# The Fermi velocities of crystals of space group P3m1 that contain ruthenium

The table below lists the Fermi velocities of 8 crystals of space group P3m1 that contain ruthenium, as calculated with PBE in CP2K. The crystal structures had been relaxed beforehand with another method, PBEsol. The mean atomic mass needs no calculation of this kind, since it follows from the formula alone.

| crystal | mean atomic mass (u) | mean Fermi velocity (×10⁵ m/s) |
|---|---|---|
| TiRuCN | 44 | 2.97 |
| RuMoSiC | 59 | 2.29 |
| NiCuRu | 74 | 3.08 |
| CoRhRu | 88 | 3.96 |
| NiRh2Ru | 91 | 3.14 |
| NbRuMo | 97 | 3.92 |
| AgRhRu2 | 103 | 4.12 |
| NiIr2Ru | 136 | 3.61 |

Looking down the column for Fermi velocity, we find the highest value for AgRhRu2 (4.12 ×10⁵ m/s) and the lowest for RuMoSiC (2.29 ×10⁵ m/s). As a rule, though not always, the crystals whose mean atomic mass is higher are also those whose Fermi velocity is higher. The tendency has exceptions. One is NiIr2Ru, which has a higher mean atomic mass than CoRhRu (136 u against 88 u) but a Fermi velocity of 3.61 ×10⁵ m/s, lower than the 3.96 ×10⁵ m/s of CoRhRu. Dividing the table into the 3 crystals that contain rhodium and those that do not gives mean Fermi velocity values of 3.74 ×10⁵ m/s and 3.17 ×10⁵ m/s respectively.